Maximum zone-centre phonon frequency without LO shift, minimum optical phonon frequency and volume per atom for a set of crystals that contain oxygen

This table lists the maximum zone-centre phonon frequency without LO shift, minimum optical phonon frequency and volume per atom of 7 crystals that contain oxygen, which I calculated with MACE-MPA-0 in MACE. Unlike the other columns, the mean atomic mass needs no calculation beyond the formula.

<table>
<tr><th>crystal</th><th>structure</th><th>max. phonon at Γ, no LO shift (cm⁻¹)</th><th>min. optical phonon at Γ (cm⁻¹)</th><th>mean atomic mass (u)</th><th>volume per atom (Å³)</th></tr>
<tr><td>Ba3HfSnO7</td><td>I4mm</td><td>624.85</td><td>63.07</td><td>68.4</td><td>16.11</td></tr>
<tr><td>Sr2TaBiO6</td><td>I4/m</td><td>730.75</td><td>-114.46</td><td>66.1</td><td>15.29</td></tr>
<tr><td>LiHf2BiO6</td><td>Fm-3m</td><td>875.49</td><td>-265.70</td><td>66.9</td><td>13.78</td></tr>
<tr><td>MgTiO3</td><td>P4mm</td><td>846.97</td><td>114.03</td><td>24.0</td><td>13.12</td></tr>
<tr><td>YScO3</td><td>I4/mcm</td><td>788.81</td><td>-245.33</td><td>36.4</td><td>12.67</td></tr>
<tr><td>LaSc3O6</td><td>P3m1</td><td>637.23</td><td>81.05</td><td>37.0</td><td>12.62</td></tr>
<tr><td>Ca2GeO4</td><td>Pbam</td><td>615.89</td><td>-46.18</td><td>31.0</td><td>12.27</td></tr>
</table>

Of all the crystals here, Ba3HfSnO7 has the largest volume per atom (16.11 Å³) and Ca2GeO4 the smallest volume per atom (12.27 Å³). As a rule, the mean atomic mass is higher where the volume per atom is larger, though not in every case. MgTiO3 has a larger volume per atom than LaSc3O6 (13.12 Å³ against 12.62 Å³), yet its mean atomic mass is lower (24.0 u against 37.0 u). If a phonon frequency below is negative, read it as imaginary. The structure is then not stable in this form.